### Table of transverse speed of sound, elastic constant C12 and volume per atom for crystals of space group R3m

The table covers 8 crystals of space group R3m. Their transverse speed of sound, elastic constant C12 and volume per atom were obtained from calculations with PET-OMat-S in UPET.

| crystal | transverse speed of sound (km/s) | C12 (GPa) | volume per atom (Å³) |
|---|---|---|---|
| Cs2MoBr3Cl3 | 1.0 | 5.9 | 35.67 |
| Al4CdAs4Te | 2.7 | 36.9 | 25.60 |
| ZnGeAsP | 2.3 | 57.6 | 22.29 |
| AlBAsN | 4.8 | 64.6 | 12.68 |
| AlNiCu3 | 2.6 | 102.9 | 12.20 |
| TiTaSiC | 2.3 | 120.1 | 13.60 |
| Ta2CoNiSi2 | 3.0 | 133.4 | 14.97 |
| CrWMoC2 | 2.7 | 189.4 | 10.99 |

- CrWMoC2 has the highest elastic constant C12 in the table (189.4 GPa), and Cs2MoBr3Cl3 has the lowest elastic constant C12 (5.9 GPa).
- Crystals with a larger volume per atom tend to have a lower elastic constant C12.
- Ta2CoNiSi2 and AlBAsN do not follow this: Ta2CoNiSi2 has the larger volume per atom (14.97 Å³ against 12.68 Å³), but its elastic constant C12 is higher (133.4 GPa against 64.6 GPa).

Some of the crystals exist only on paper. The calculations do not settle which can be made.